Below are the refractive indices at 589 nm with excitons of 15 crystals that contain oxygen. They come from G0W0+BSE calculations in VASP. Structural relaxation was done separately, with HSE06. Mean atomic masses are taken from the formula alone.

| crystal | structure | refractive index at 589 nm, with excitons | mean atomic mass (u) |
|---|---|---|---|
| YBiO3 | P-3m1 | 2.47 | 69 |
| BaSnO3 | cubic perovskite | 2.09 | 61 |
| La2CdSiO6 | R-3 | 2.15 | 51 |
| Y2CdSiO6 | R-3 | 2.13 | 41 |
| ZrO2 | P2_1/c | 2.29 | 41 |
| PbTiO3 | P4mm | 2.36 | 61 |
| Ca2HfO4 | I4/mmm | 2.00 | 46 |
| Na3LiC2O6 | P-6m2 | 1.52 | 16 |
| BaCaSnO4 | Cmc2_1 | 1.96 | 51 |
| Sr2HfTiO6 | P4/mmm | 2.22 | 50 |
| HfGeN2O | Cc | 2.16 | 59 |
| MgGeO3 | Cmcm | 1.92 | 29 |
| ZrSiGeSnO8 | I-4m2 | 1.97 | 37 |
| Na2BH4ClO4 | P4/nmm | 1.55 | 13 |
| Ga2O3 | R-3c | 1.96 | 37 |

The refractive index at 589 nm with excitons ranges from 1.52 for Na3LiC2O6 to 2.47 for YBiO3. Crystals with a higher mean atomic mass tend to have a higher refractive index at 589 nm with excitons. Compare BaSnO3 with ZrO2. The mean atomic mass of BaSnO3 is higher, at 61 u against 41 u. But its refractive index at 589 nm with excitons is lower, at 2.09 against 2.29.